**Table of maximum atomic spin moment and maximum gap near the Fermi level: point defects in crystals that contain oxygen**

Listed below are 7 point defects in crystals that contain oxygen together with their maximum atomic spin moment and maximum gap near the Fermi level. The values come from SOGGA calculations performed in VASP. All calculations start from structures relaxed with r2SCAN.

```
crystal    crystal structure                      defect  max. spin moment of an atom (μB)  max. gap near the Fermi level (eV)
La2MgMnO6                R-3  Cu-doped, cell of 40 atoms                              2.68                               0.844
ZnGeO3                   R-3  Cu-doped, cell of 40 atoms                              0.62                               1.243
CaMoO4                I4_1/a  Sc-doped, cell of 48 atoms                              0.29                               3.090
CaTiGeO5                C2/c  Bi-doped, cell of 32 atoms                              0.23                               1.310
LiNbO3                   R3c  Ge-doped, cell of 40 atoms                              0.20                               3.170
CaO2                    C2/c                     12.5% Y                              0.20                               1.504
Y2O3                    Ia-3  Ba-doped, cell of 40 atoms                              0.06                               3.909
```

The maximum atomic spin moments range from 0.06 μB for Ba-doped Y2O3 to 2.68 μB for Cu-doped La2MgMnO6. Crystals with a larger maximum gap near the Fermi level tend to have a smaller maximum atomic spin moment, although the trend is not without exceptions. The trend does not hold for Sc-doped CaMoO4 and Bi-doped CaTiGeO5. Although the maximum gap near the Fermi level of Sc-doped CaMoO4 is larger (3.090 eV compared with 1.310 eV), its maximum atomic spin moment of 0.29 μB is larger than the 0.23 μB of Bi-doped CaTiGeO5.